**Crystals that contain phosphorus: net spin moment per atom and degree of spin polarisation near the Fermi level**

Here are net spin moment per atom and degree of spin polarisation near the Fermi level of 7 crystals that contain phosphorus. Every number comes from an LDA calculation in SIESTA 5.4.2. Before these calculations, all crystal structures were relaxed with PBE.

| crystal | net moment per atom (μB) | degree of spin polarisation (%) |
|---|---|---|
| Mn3Ni3SbP2 (P-6) | 0.8 | 53 |
| FeAuP (P-62m) | 0.8 | 40 |
| NaMnP (P4/nmm) | 0.4 | 37 |
| CrPS2O2 (Cmmm) | 0.5 | 46 |
| FeAgP (P-62m) | 0.9 | 46 |
| KMnP (P4/nmm) | 0.5 | 48 |
| Mn2AlP2 (Cmmm) | 0.7 | 13 |

Of all entries, Mn3Ni3SbP2 has the highest degree of spin polarisation near the Fermi level, at 53 %. Mn2AlP2 has the lowest, at 13 %. I see no consistent connection between degree of spin polarisation near the Fermi level and net spin moment per atom in these data.